# Density of states near the Fermi level, distance to the site's neighbours and change in volume per atom for a set of point defects in crystals that contain nickel

Calculated with r2SCAN in the unnamed code, the density of states near the Fermi level, distance to the site's neighbours and change in volume per atom of 15 point defects in crystals that contain nickel are summarized in the following table.

| crystal | crystal structure | defect | DOS within 0.4 eV of the Fermi level (states/eV per atom) | mean distance to neighbours (Å) | change in volume (%) |
|---|---|---|---|---|---|
| SrNi4O8 | R-3m | 6.25% Co | 0.44 | 1.8935 | -0.73 |
| NiMoP | P-62m | 11.1% As | 0.63 | 2.2877 | 1.14 |
| Co2NiS4 | spinel | Pt-doped, cell of 28 atoms | 0.51 | 2.3635 | 2.29 |
| CoNiB | Ima2 | Fe-doped, cell of 24 atoms | 0.66 | 2.4642 | 0.65 |
| LaNi2P2 | I4/mmm | 25% S | 0.65 | 2.4667 | 4.89 |
| Al3Ni2 | P-3m1 | Fe-doped, cell of 45 atoms | 0.32 | 2.5103 | 0.07 |
| NiSb3 | Im-3 | 25% Fe | 0.38 | 2.5264 | -1.45 |
| NiSi | P2_13 | 12.5% Sn | 0.35 | 2.5651 | 5.94 |
| MnNi3 | Cu3Au type | Pt-doped, cell of 32 atoms | 0.66 | 2.5682 | 1.63 |
| FeNi3 | Cu3Au type | Hf-doped, cell of 32 atoms | 0.57 | 2.5747 | 2.35 |
| Al2Ni3Cu3 | P-4m2 | Pd-doped, cell of 32 atoms | 0.36 | 2.5766 | 1.44 |
| MgGa3Ni4 | R-3m | In-doped, cell of 32 atoms | 0.47 | 2.5832 | 1.72 |
| Ni2Ge | P6_3/mmc | Pt-doped, cell of 36 atoms | 0.55 | 2.6586 | 1.44 |
| Fe2Ni3Pt3 | Pmm2 | 16.7% Pd | 0.59 | 2.6603 | -0.27 |
| Ni3Sn3Bi | Cm | 6.67% Cu | 0.42 | 2.7258 | 0.57 |

NiSi with 12.5% Sn shows the largest change in volume per atom in the set, 5.94 %, and NiSb3 with 25% Fe the smallest, -1.45 %. Comparing the density of states near the Fermi level with the change in volume per atom across the table reveals no clear trend.